9 crystals that contain arsenic, mean nearest-neighbour distance, band gap and density. All values calculated with HSE06+D3 in VASP.

| crystal | structure | mean nearest-neighbour distance (Å) | band gap (eV) | density (g/cm³) |
|---|---|---|---|---|
| SbAs3Se6 | Pmc2_1 | 2.4550 | 1.0 | 5.34 |
| As2Se3 | Pnma | 2.4106 | 1.3 | 5.21 |
| AsH2C8SF3 | P-1 | 1.3448 | 1.8 | 2.23 |
| AsSe2 | C2 | 2.3659 | 1.9 | 4.68 |
| MgAsSe3 | R-3 | 2.3916 | 2.5 | 4.42 |
| Mg2AsPSe6 | R3 | 2.3390 | 2.6 | 4.21 |
| AsNF2 | Cmc2_1 | 1.7050 | 5.0 | 3.38 |
| AsOF | Cc | 1.7735 | 5.5 | 3.50 |
| AsPN2F4 | Cm | 1.6038 | 6.0 | 2.96 |

The density of SbAs3Se6, 5.34 g/cm³, is the highest in the table. That of AsH2C8SF3, 2.23 g/cm³, is the lowest. As a tendency, mean nearest-neighbour distance is larger in crystals whose density is higher.

The tendency does not hold for AsSe2 and MgAsSe3. Although the density of AsSe2 (4.68 g/cm³) is higher than that of MgAsSe3 (4.42 g/cm³), its mean nearest-neighbour distance (2.3659 Å) is smaller than that of MgAsSe3 (2.3916 Å). Of the crystals listed, 5 contain selenium. Their mean density is 4.77 g/cm³, against 3.02 g/cm³ for the others.

Synthesizability is not addressed here. Some of the crystals are known only on paper.